# Computed maximum zone-centre phonon frequency without LO shift, formation energy, bulk modulus and Young's modulus for crystals of space group Pa-3

This table gives calculated maximum zone-centre phonon frequency without LO shift, formation energy, bulk modulus and Young's modulus for 7 crystals of space group Pa-3. The calculations used PET-OMat-S and were run in UPET 0.3.1.

| crystal | max. phonon at Γ, no LO shift (cm⁻¹) | formation energy (eV/atom) | bulk modulus (GPa) | Young's modulus (GPa) |
|---|---|---|---|---|
| CoSb2 | 200 | -0.0268 | 99.3 | 27.2 |
| RuTe2 | 219 | -0.3202 | 112.5 | 184.9 |
| GaAs | 235 | -0.1964 | 56.1 | 89.3 |
| NiAs2 | 265 | -0.2410 | 117.3 | 129.1 |
| RuSe2 | 267 | -0.4092 | 139.8 | 215.5 |
| PtAs2 | 278 | -0.5152 | 139.5 | 196.8 |
| AlSb | 290 | -0.0359 | 45.5 | 60.9 |

The highest Young's modulus belongs to RuSe2 (215.5 GPa), the lowest Young's modulus to CoSb2 (27.2 GPa). Crystals with a higher Young's modulus tend to have a lower formation energy. RuSe2 and PtAs2 go against this. RuSe2 has the higher Young's modulus (215.5 GPa against 196.8 GPa), yet its formation energy is higher (-0.4092 eV/atom against -0.5152 eV/atom).